Poisson's ratio and shear modulus for crystals of space group Fm-3m

The table lists the Poisson's ratio and shear modulus of 13 crystals of space group Fm-3m, calculated with PET-OMAD-S in UPET 0.3.1.

| crystal | Poisson's ratio | shear modulus (GPa) |
|---|---|---|
| Cs2AgSbCl6 | 0.345 | 10.25 |
| LaMg3 | 0.285 | 17.32 |
| NaPF6 | 0.315 | 9.48 |
| Cu6AuPt | 0.350 | 57.11 |
| NaSbF6 | 0.307 | 8.98 |
| La6AlInN2 | 0.297 | 30.60 |
| Sc6InSnB2 | 0.198 | 59.50 |
| Nb3Ag | 0.401 | 35.41 |
| NaAsF6 | 0.317 | 8.59 |
| KNa3 | 0.371 | 1.78 |
| Cr3Mo | 0.338 | 91.66 |
| Cs2SnI6 | 0.256 | 6.33 |
| WMo3 | 0.336 | 99.35 |

Of all entries, WMo3 shows the highest shear modulus (99.35 GPa) and KNa3 the lowest shear modulus (1.78 GPa). Across these crystals, the shear modulus does not follow the Poisson's ratio in any clear way. Although Cs2AgSbCl6 and Cu6AuPt are close in Poisson's ratio (0.345 and 0.350), the shear modulus of Cs2AgSbCl6 is 10.25 GPa and that of Cu6AuPt is 57.11 GPa. The mean shear modulus is 7.21 GPa among the 4 crystals that contain sodium and 45.28 GPa among the others. Along NaPF6 9.48 GPa, NaAsF6 8.59 GPa, NaSbF6 8.98 GPa, one element moves down its group, and the shear modulus goes up at some steps and down at others.